Calculated values: band gaps of crystals of space group P3m1 that contain arsenic

For 11 crystals of space group P3m1 that contain arsenic I calculated band gaps with SCAN. The runs were done in GPAW, and the results are in the table. Structures were not relaxed at this level but taken from a PBEsol relaxation. Mean atomic mass comes from the formula alone, not from the calculations.

<table>
<tr><th>crystal</th><th>mean atomic mass (u)</th><th>band gap (eV)</th></tr>
<tr><td>In2SbAs</td><td>107</td><td>0.000</td></tr>
<tr><td>In3SbAs2</td><td>103</td><td>0.000</td></tr>
<tr><td>Ga3SbAs2</td><td>80</td><td>0.000</td></tr>
<tr><td>AlGa3Sb2As2</td><td>79</td><td>0.000</td></tr>
<tr><td>Ga5InAs6</td><td>76</td><td>0.291</td></tr>
<tr><td>GaInBAs3</td><td>70</td><td>0.000</td></tr>
<tr><td>Al2Ga4As5P</td><td>62</td><td>1.142</td></tr>
<tr><td>Al3SbAs2</td><td>59</td><td>0.994</td></tr>
<tr><td>AlGa2As2P</td><td>58</td><td>1.370</td></tr>
<tr><td>AlGa3As2P2</td><td>56</td><td>1.384</td></tr>
<tr><td>Al3SbAsP</td><td>51</td><td>0.740</td></tr>
</table>

Band gap and mean atomic mass run against each other here: a larger band gap mostly comes with a lower mean atomic mass. Al2Ga4As5P goes against this: its band gap is larger than that of Al3SbAsP (1.142 eV against 0.740 eV), yet its mean atomic mass is higher (62 u against 51 u). 4 of the crystals contain phosphorus. Their mean band gap is 1.159 eV, compared with 0.184 eV for the rest.